**Computed band gaps of crystals of space group Immm**

Below are 11 crystals of space group Immm. Their band gaps come from HSE06@PBE calculations carried out in GPAW 26.7.0. All structures were taken after a relaxation with PBE. Only the mean atomic mass is taken from the formula. The other values are calculated.

```
crystal    band gap (eV)  mean atomic mass (u)
HfSi2SnO8            4.1                  40.1
BaCa2F6              8.8                  36.8
Hf2SiGeO8            3.3                  48.8
Pb3Se2S              0.8                 135.3
TaNbAl2O8            3.6                  38.0
SiGe2SnO8            3.4                  35.0
Si3GeO8              5.6                  23.7
Na4AgCl5             4.2                  37.7
RbO                  3.4                  50.7
NaO                  3.8                  19.5
Sr2PdO3              1.9                  54.9
```

The band gap and the mean atomic mass tend to move in opposite directions: a larger band gap usually means a lower mean atomic mass. The tendency does not hold for HfSi2SnO8 and SiGe2SnO8. Although HfSi2SnO8 has the larger band gap, 4.1 eV compared with 3.4 eV, its mean atomic mass of 40.1 u is higher than the 35.0 u of SiGe2SnO8. Among these crystals, Pb3Se2S has the smallest band gap, 0.8 eV, while that of BaCa2F6 is largest, 8.8 eV.